This table gives calculated Poisson's ratio, elastic constant C33 and elastic constant C44 for 10 crystals of space group I4/mmm. All values come from PET-OMat-S calculations that we run in UPET 0.3.1.

```json
[
  {"crystal": "YAl8Au4", "Poisson's ratio": 0.3787, "C33 (GPa)": 124, "C44 (GPa)": 10.2},
  {"crystal": "V2W", "Poisson's ratio": 0.4065, "C33 (GPa)": 303, "C44 (GPa)": 26.8},
  {"crystal": "LuPd2", "Poisson's ratio": 0.3953, "C33 (GPa)": 168, "C44 (GPa)": 32.4},
  {"crystal": "TiMo2", "Poisson's ratio": 0.3572, "C33 (GPa)": 274, "C44 (GPa)": 46.2},
  {"crystal": "TiW2", "Poisson's ratio": 0.3712, "C33 (GPa)": 282, "C44 (GPa)": 49.1},
  {"crystal": "Co2NiMo2", "Poisson's ratio": 0.3760, "C33 (GPa)": 297, "C44 (GPa)": 88.5},
  {"crystal": "TaAl3", "Poisson's ratio": 0.2253, "C33 (GPa)": 257, "C44 (GPa)": 93.5},
  {"crystal": "GaRu3", "Poisson's ratio": 0.3703, "C33 (GPa)": 340, "C44 (GPa)": 102.7},
  {"crystal": "Al3Co4", "Poisson's ratio": 0.2834, "C33 (GPa)": 169, "C44 (GPa)": 133.2},
  {"crystal": "Mn4Al3", "Poisson's ratio": 0.2207, "C33 (GPa)": 186, "C44 (GPa)": 163.7}
]
```

As a rule, the table shows a lower Poisson's ratio for crystals whose elastic constant C44 is higher. Compared with TiMo2, Co2NiMo2 goes against the trend. It has a higher elastic constant C44, 88.5 GPa instead of 46.2 GPa, and still its Poisson's ratio of 0.3760 is higher than the 0.3572 of TiMo2.

At 0.4065, the Poisson's ratio of V2W is the highest Poisson's ratio in the table. The lowest Poisson's ratio belongs to Mn4Al3, with 0.2207. Averaged over the 4 crystals that contain aluminium, the Poisson's ratio is 0.2770. For the remaining crystals, the mean is 0.3794.